Calculations with MACE-MPA-0 in MACE give the density and formation energy of 17 crystals that contain oxygen. The table collects the results.

| crystal | structure | density (g/cm³) | formation energy (eV/atom) |
|---|---|---|---|
| LiPO3 | R-3c | 2.54 | -2.171 |
| Mg5CuO6 | Cmmm | 4.03 | -2.451 |
| CdSO4 | Pmn2_1 | 4.49 | -1.544 |
| SrTiAl2O6 | R32 | 4.56 | -2.929 |
| YScNb2O8 | P2 | 4.90 | -3.207 |
| Sc2ZnGeO6 | P4/mmm | 4.98 | -2.003 |
| ZrHfS3O | Imma | 5.36 | -1.860 |
| Ti3TaO8 | Pmmm | 5.64 | -3.113 |
| La2Ti2SO5 | P4/mmm | 5.78 | -3.000 |
| Zn3GaInO6 | R3m | 5.84 | -1.714 |
| LaYO3 | Pnma | 5.90 | -3.629 |
| LaTiSeO2 | P4/mmm | 6.14 | -2.406 |
| Ti3Pb2O8 | C2/m | 6.21 | -2.637 |
| Rb2KTa2NbO9 | P3m1 | 6.52 | -2.681 |
| CsYSn2O6 | I-42m | 6.58 | -2.039 |
| Lu4Al3GaO12 | R3 | 7.66 | -3.236 |
| BaRuSnPbO6 | I-4 | 7.95 | -1.661 |

Knowing the formation energy of a crystal in this table does not tell us much about its density. In formation energy, YScNb2O8 and Lu4Al3GaO12 are nearly alike, at -3.207 eV/atom and -3.236 eV/atom. In density they differ clearly, at 4.90 g/cm³ and 7.66 g/cm³. Of all entries, BaRuSnPbO6 has the highest density (7.95 g/cm³). At the other end stands LiPO3, with 2.54 g/cm³.